## Calculated bulk modulus, Young's modulus and heat capacity at 300 K for crystals that contain tellurium

Calculated bulk modulus, Young's modulus and heat capacity at 300 K of 14 crystals that contain tellurium. Method PET-OMAD-S, program UPET.

| crystal | bulk modulus (GPa) | Young's modulus (GPa) | isobaric heat capacity at 300 K (J/(K·mol of atoms)) |
|---|---|---|---|
| KInTe2 (I4/mcm) | 18 | 26.8 | 24.8 |
| K2Li2TeS (Imma) | 21 | 34.1 | 24.1 |
| TlBiTe2 (R-3m) | 32 | 44.5 | 25.5 |
| HfTeS (F-43m) | 37 | 41.5 | 23.8 |
| MgCd3Te4 (Cm) | 39 | 33.5 | 24.2 |
| PbTe (rock salt) | 40 | 51.0 | 26.1 |
| Cd4Te3Se (Cm) | 42 | 35.7 | 24.3 |
| CdPb3Te4 (R-3m) | 43 | 43.4 | 25.8 |
| ZnCd2Te2Se (P3m1) | 45 | 43.5 | 24.3 |
| InTe (rock salt) | 45 | 45.4 | 25.9 |
| MgZnBeTe3 (P3m1) | 45 | 52.0 | 23.1 |
| Cd4TeSe3 (P-43m) | 48 | 38.7 | 24.2 |
| Zn4Te3Se (P-4m2) | 51 | 61.6 | 24.2 |
| Cd3TeSe2 (P-3m1) | 62 | 64.9 | 25.6 |

On the whole, the higher the bulk modulus, the higher the Young's modulus. Cd4TeSe3 and PbTe go against this. Cd4TeSe3 has the higher bulk modulus (48 GPa against 40 GPa) but a lower Young's modulus (38.7 GPa against 51.0 GPa). The 3 crystals that contain zinc have a mean Young's modulus of 52.4 GPa, the others 41.8 GPa. Young's modulus ranges from 26.8 GPa for KInTe2 to 64.9 GPa for Cd3TeSe2. Some of these crystals exist only on paper, and calculations of this kind cannot tell whether they can be made.